The values in the following table are change in volume per atom and distance to the site's neighbours for 12 point defects in crystals that contain germanium, all computed with PET-OMAD-S in UPET 0.3.1.

```
crystal	crystal structure	defect	change in volume (%)	mean distance to neighbours (Å)
SiGe3	P3m1	16.7% As	2.13	2.454
Mo3Ge	Pm-3n	8.33% W	0.21	2.852
TiTa2Si3Ge3	C2	25% Hf	1.63	2.758
Si2Ge3Sn	P3m1	In-doped, cell of 24 atoms	2.16	2.577
TaWSi3Ge	Amm2	Sb-doped, cell of 36 atoms	1.77	2.761
Si4GeC3	P-43m	25% Ga	2.28	2.134
W5Si6Ge4	Cm	Sb-doped, cell of 30 atoms	1.66	2.727
Co2Ni2Si7Ge	Fmm2	In-doped, cell of 24 atoms	3.28	2.470
Ga4GeO8	C2/m	6.25% S	5.16	2.244
Ge	P4_32_12	B-doped, cell of 24 atoms	-3.06	2.133
CaAu2Ge2	I4/mmm	As-doped, cell of 25 atoms	0.37	2.651
Si4Ge3	Imm2	B-doped, cell of 28 atoms	-3.24	2.076
```

In this table I see no clear relation between change in volume per atom and distance to the site's neighbours. Of all entries, Mo3Ge with 8.33% W shows the largest distance to the site's neighbours (2.852 Å) and B-doped Si4Ge3 the smallest (2.076 Å).